Minimum optical phonon frequency, density of states near the Fermi level and lattice parameter c of crystals of the CdI2 type

For 9 crystals of the CdI2 type, we calculated minimum optical phonon frequency, density of states near the Fermi level and lattice parameter c with PBEsol in GPAW. The results are in the table.

```
crystal  min. optical phonon at Γ (cm⁻¹)  DOS within 0.2 eV of the Fermi level (states/eV per atom)  c (Å)
WMo2                               177.4                                                        0.6   2.72
V2B                                239.3                                                        0.8   4.55
MgSi2                              130.4                                                        0.2   4.85
Al2Ga                               69.5                                                        0.4   7.04
Al2In                               42.0                                                        0.4   7.47
BaGe2                              103.6                                                        0.2   5.25
Co2Pd                               99.7                                                        0.8   6.22
Ta2Nb                              -67.6                                                        1.3   7.45
V2C                                220.3                                                        0.5   4.49
```

The minimum optical phonon frequency is highest for V2B, with 239.3 cm⁻¹, and lowest for Ta2Nb, with -67.6 cm⁻¹. Where the minimum optical phonon frequency is higher, the lattice parameter c is usually smaller. V2B is an exception. Its minimum optical phonon frequency is higher than that of WMo2 (239.3 cm⁻¹ against 177.4 cm⁻¹), but its lattice parameter c is larger (4.55 Å against 2.72 Å).

A minus sign in the frequency column marks an imaginary frequency. Such a frequency means that this form of the structure is not stable.